For 13 crystals that contain cobalt I calculated the degree of spin polarisation near the Fermi level, net spin moment per atom and density of states near the Fermi level with PBE, running the calculations in VASP. The results are in the table that follows. I did not calculate the mean atomic mass. It comes directly from the chemical formula.

| crystal | structure | mean atomic mass (u) | degree of spin polarisation (%) | net moment per atom (μB) | DOS within 0.2 eV of the Fermi level (states/eV per atom) |
|---|---|---|---|---|---|
| CrCo2Si | Heusler | 49 | 99.7 | 1.0 | 0.55 |
| Fe2Co2NiPt | P4mm | 81 | 57.6 | 1.7 | 0.72 |
| Co3Ir | P6_3/mmc | 92 | 4.5 | 1.2 | 1.25 |
| VCoN2 | R-3m | 34 | 39.0 | 0.4 | 0.53 |
| TmCo2Si2 | I4/mmm | 69 | 71.0 | 0.3 | 1.69 |
| AlCoNi | half-Heusler | 48 | 65.9 | 0.4 | 1.56 |
| In3Co2Ni | P-3m1 | 87 | 8.6 | 0.3 | 0.50 |
| Cr2CoAuO4 | C2/m | 53 | 98.9 | 1.0 | 0.30 |
| Mn2CoSn | F-43m | 72 | 57.9 | 1.9 | 1.33 |
| Co4NiRh2 | Imm2 | 71 | 33.3 | 1.1 | 1.35 |
| CoCu2SnS4 | I-42m | 54 | 40.0 | 0.4 | 0.32 |
| FeCo5 | P-3m1 | 58 | 70.0 | 1.8 | 1.09 |
| CoCu3Au2 | P2/m | 107 | 52.2 | 0.3 | 0.60 |

The net spin moment per atom and the density of states near the Fermi level do not appear to be related in any clear way here. The highest density of states near the Fermi level in the table belongs to TmCo2Si2, at 1.69 states/eV per atom, and the lowest to Cr2CoAuO4, at 0.30 states/eV per atom. These calculations cannot tell us whether every one of these crystals can actually be made. Some are known only on paper.